The table lists the effective electron mass, elastic constant C12 and minimum optical phonon frequency of 7 crystals of space group P3m1, calculated with r2SCAN in GPAW.

\begin{tabular}{lrrr}
\hline
crystal & electron mass (mₑ) & C12 (GPa) & min. optical phonon at Γ (cm⁻¹) \\
\hline
Zn3HgSe4 & 0.09 & 44.4 & 25.75 \\
ZnHgSe2 & 0.04 & 42.3 & 30.21 \\
ZnCdHgTe3 & 0.06 & 30.1 & 22.30 \\
Cd3TeSeS & 0.10 & 38.5 & 25.27 \\
Si3Ge & 0.28 & 49.3 & 93.08 \\
TiSiC2 & 0.75 & 109.2 & 99.86 \\
Al2SbAs & 0.13 & 41.4 & 62.05 \\
\hline
\end{tabular}

The elastic constant C12 is usually higher where the minimum optical phonon frequency is higher. Compared with Zn3HgSe4, Al2SbAs has a higher minimum optical phonon frequency (62.05 cm⁻¹ versus 25.75 cm⁻¹) and yet a lower elastic constant C12 (41.4 GPa versus 44.4 GPa). The elastic constant C12 is highest for TiSiC2, at 109.2 GPa, and lowest for ZnCdHgTe3, at 30.1 GPa.